# Volume per atom, effective electron mass, effective hole mass and minimum direct gap of crystals that contain potassium

Calculations with PBEsol+D3(BJ), run in SIESTA, provide the volume per atom, effective electron mass, effective hole mass and minimum direct gap of the 6 crystals that contain potassium listed below.

| crystal | structure | volume per atom (Å³) | electron mass (mₑ) | hole mass (mₑ) | minimum direct gap (eV) |
|---|---|---|---|---|---|
| KLaS2 | R-3m | 27.15 | 0.571 | 0.70 | 2.57 |
| KMgP | P4/nmm | 23.27 | 0.282 | 0.71 | 2.12 |
| KLaTe2 | R-3m | 35.58 | 0.431 | 0.43 | 1.86 |
| KMgAs | P4/nmm | 24.95 | 0.153 | 0.62 | 1.56 |
| K2LiBiCl6 | P4/mmm | 28.82 | 0.196 | 0.22 | 1.34 |
| K5AuAsP | P6_3mc | 30.36 | 0.263 | 2.09 | 0.80 |

As a rule, those crystals whose effective electron mass is larger also have a minimum direct gap that is larger. An exception is K5AuAsP compared with KMgAs. Its effective electron mass is larger: 0.263 mₑ versus 0.153 mₑ. Its minimum direct gap is smaller: 0.80 eV versus 1.56 eV. The extremes of the minimum direct gap in this set are KLaS2, at 2.57 eV, and K5AuAsP, at 0.80 eV, the former being the largest and the latter the smallest.